Calculated band gap and net spin moment per atom for single layers

So what we're looking at is band gap and net spin moment per atom for 16 single layers, all calculated with r2SCAN in VASP. We took the structures as relaxed with rev-vdW-DF2 and then ran the calculations on them.

| crystal | band gap (eV) | net moment per atom (μB) |
|---|---|---|
| Ni2SbPS6 | 0.000 | 0.2 |
| HfVTe2S2 | 0.000 | 0.2 |
| CrAgP2Se6 | 1.109 | 0.3 |
| Ag2ReCl6 | 1.442 | 0.3 |
| TiCrS4 | 0.000 | 0.4 |
| CrAlCl2O2 | 1.931 | 0.5 |
| VCl3 | 0.553 | 0.5 |
| MnPtS4 | 0.949 | 0.5 |
| CrPS4 | 1.292 | 0.5 |
| CrSiTe3 | 0.844 | 0.6 |
| MnGa2S4 | 0.000 | 0.6 |
| CrBr3 | 2.174 | 0.8 |
| Cr3AlCl4O4 | 1.732 | 0.8 |
| Cr2SbIBr2 | 0.000 | 1.1 |
| FeI2 | 0.000 | 1.3 |
| FeBr2 | 0.000 | 1.3 |

Take the 4 crystals that contain chlorine. Their mean band gap is 1.415 eV. For the remaining crystals it's 0.531 eV. So here the net spin moment per atom doesn't follow the band gap in any obvious way.